## Computed band gap on the k-point mesh and volume per atom of crystals of space group C2/c

We calculate the band gap on the k-point mesh and volume per atom of 13 crystals of space group C2/c with PBE+U, using VASP 6.6.1, and collect the results below. A gap below 0.1 eV counts as zero. We take the mean atomic mass from the formula. It is not a calculation result.

```
crystal     gap on the k-point mesh (eV)  mean atomic mass (u)  volume per atom (Å³)
Cs4CrO4                              1.6                 71.96                 25.65
Cs3RbCo2O5                           1.8                 62.01                 22.44
Rb3MnGe2O7                           1.3                 43.74                 19.39
Rb2Mn3O4                             1.2                 44.42                 17.46
EuPt2B2                              0.0                112.75                 15.50
TlNiPO4                              3.7                 51.15                 15.19
BaInNiF7                             3.5                 44.38                 14.56
BaMn2F7                              0.2                 38.02                 14.45
CaCr4O7                              0.8                 30.00                 14.38
Sr3CrCuO6                            0.2                 43.13                 14.05
BaCoGe2O6                            2.4                 43.75                 13.82
ZnFeSi2O6                            2.8                 27.34                 11.72
Na2Li3VO5                            2.6                 17.98                 11.49
```

The mean atomic mass and the volume per atom mostly increase together across the table. Compare TlNiPO4 and Rb3MnGe2O7. The mean atomic mass of TlNiPO4 is higher, 51.15 u against 43.74 u, yet its volume per atom of 15.19 Å³ is smaller than the 19.39 Å³ of Rb3MnGe2O7. Another exception involves BaCoGe2O6 and BaMn2F7. BaCoGe2O6 shows the higher mean atomic mass, 43.75 u versus 38.02 u, but its volume per atom of 13.82 Å³ is smaller than the 14.45 Å³ of BaMn2F7. Cs4CrO4 has the largest volume per atom in the table, at 25.65 Å³, and Na2Li3VO5 the smallest, at 11.49 Å³.